Calculated values of band gap, electronic permittivity and effective electron mass are given below for 9 crystals of 5 elements. All were obtained with PBEsol in VASP 6.6.1.

| crystal | structure | band gap (eV) | electronic relative permittivity | electron mass (mₑ) |
|---|---|---|---|---|
| Cs2LiGaH4F2 | C2/m | 2.3 | 3.2 | 0.58 |
| MgZnAlCuTe4 | I-4 | 1.3 | 8.5 | 0.12 |
| BaSrH3NO6 | P-6 | 2.7 | 3.0 | 2.72 |
| CsRbNa2Be2F8 | P3 | 6.3 | 1.9 | 0.58 |
| KSrGeO3F | P-6m2 | 2.7 | 2.6 | 0.51 |
| HfSiGeSnO8 | Pm | 2.0 | 4.4 | 0.32 |
| HfZnGeSnO6 | R3 | 1.9 | 5.6 | 0.60 |
| BaSrScSbO6 | R3 | 3.7 | 4.4 | 0.61 |
| KSrSiO3F | P-6m2 | 2.9 | 2.5 | 0.57 |

The band gap and the electronic permittivity tend to move in opposite directions, a larger band gap usually being accompanied by a lower electronic permittivity. An exception is seen for BaSrScSbO6 and BaSrH3NO6: BaSrScSbO6 has the larger band gap of the two (3.7 eV against 2.7 eV), yet its electronic permittivity is higher (4.4 against 3.0). The 4 crystals that contain fluorine have a mean electronic permittivity of 2.5, the others one of 5.2.

It should be kept in mind that some of these crystals are known only from calculations. Whether all of them can be made is not shown here.